I calculated the bulk modulus, minimum optical phonon frequency, shear modulus and band gap of 16 crystals of space group C2/m with PBE, using the unnamed code, and the values are collected in the table below.

```
crystal,bulk modulus (GPa),min. optical phonon at Γ (cm⁻¹),shear modulus (GPa),band gap (eV)
W2Mo5,272.46,143,128.48,0.00
Sc2Si2O7,158.20,131,71.76,4.33
AlGaO3,168.91,122,81.63,3.15
TiO2,179.27,116,60.92,2.76
NiCu2Pt,183.86,106,69.36,0.00
Ga2O3,156.28,104,69.10,2.01
MgGeO3,114.53,103,66.82,2.71
Sr4NbAlO8,120.64,90,71.40,2.45
CuAgPd2,140.18,87,47.20,0.00
Na2FeCoF6,56.92,75,22.02,0.00
ZrHfO4,175.89,68,43.71,4.11
Sc8P3I3,47.99,48,24.22,0.00
Sc3Ga2N5,194.21,38,117.30,1.17
GaAlSb2,51.17,36,28.32,0.00
InCu7O4,80.16,35,8.16,0.52
Y2Sc3GaN6,176.53,-64,97.25,0.48
```

I see a general trend: a higher bulk modulus usually comes with a higher shear modulus. I'd point out ZrHfO4 and Sr4NbAlO8 as a counterexample. ZrHfO4 has a bulk modulus of 175.89 GPa and Sr4NbAlO8 one of 120.64 GPa, while their shear moduli are 43.71 GPa and 71.40 GPa, so the shear modulus of ZrHfO4 is lower. I find almost equal bulk moduli for ZrHfO4 and Y2Sc3GaN6, 175.89 GPa and 176.53 GPa, yet the shear modulus is 43.71 GPa for one and 97.25 GPa for the other. W2Mo5 comes out on top in shear modulus at 128.48 GPa, while InCu7O4 sits at the bottom with 8.16 GPa.

If you see a negative frequency in the table, please read it as an imaginary one. I take that as a sign that the structure is not stable in this form.